Sheets that contain sulfur: effective hole mass, band gap and energy above the bulk

The table below collects the effective hole mass, band gap and energy above the bulk of 7 sheets that contain sulfur, all of them calculated with rVV10 in the unnamed code.

| crystal | form | hole mass (mₑ) | band gap (eV) | energy above the bulk (J/m²) |
|---|---|---|---|---|
| GaInS2 | 4 layers | 2.4 | 0.6 | 0.3 |
| Ga4Se3S | 2 layers | 2.0 | 1.2 | 0.3 |
| GeS | 2 layers | 1.5 | 1.6 | 0.5 |
| Th2SeS5 | 2 layers | 0.8 | 1.4 | 0.3 |
| PtSn2Se3S3 | 2 layers | 0.4 | 0.8 | 0.4 |
| Sn4Se7S | single layer | 0.4 | 0.6 | 0.4 |
| ZrHf2Se4S2 | single layer | 0.2 | 0.7 | 0.4 |

The energy above the bulk and the band gap of these crystals do not appear to be related in any clear way.